## Point defects in crystals that contain iron: distance to the site's neighbours and change in volume per atom

For 13 point defects in crystals that contain iron, the distance to the site's neighbours and change in volume per atom were calculated with PET-OMat-S. The calculations were run in UPET 0.3.1, and the results are collected in the table.

| crystal | crystal structure | defect | mean distance to neighbours (Å) | change in volume (%) |
|---|---|---|---|---|
| AlFe2B2 | Cmmm | 25% C | 1.669 | −0.9 |
| FeB4 | Pnnm | 6.25% P | 1.888 | 5.1 |
| Fe2B | I4/mcm | 25% C | 2.143 | −0.6 |
| KFe2As2 | I4/mmm | Mn-doped, cell of 25 atoms | 2.405 | 0.6 |
| Mg3FeB8 | Cmmm | Cu-doped, cell of 24 atoms | 2.420 | −1.5 |
| TiFe2 | P6_3/mmc | 4.17% Mo | 2.464 | 1.2 |
| AlFe3 | Fm-3m | Cu-doped, cell of 32 atoms | 2.484 | 0.3 |
| Fe3Ni2 | P4/mmm | 12.5% Pt | 2.582 | 2.6 |
| TiFeSb | half-Heusler | Zr-doped, cell of 24 atoms | 2.631 | 1.5 |
| FePd | R-3m | 6.25% Ni | 2.648 | −1.1 |
| Fe2CoNi | P4/mmm | 25% Zn | 2.652 | 1.0 |
| LiFeAs | P4/nmm | 12.5% Zn | 2.718 | −0.1 |
| TaFe2 | P6_3/mmc | Nb-doped, cell of 36 atoms | 2.838 | 0.1 |

Between change in volume per atom and distance to the site's neighbours, no clear connection can be made out for these crystals. Among the listed crystals, the change in volume per atom is largest for FeB4 with 6.25% P, at 5.1 %, and smallest for Cu-doped Mg3FeB8, at −1.5 %.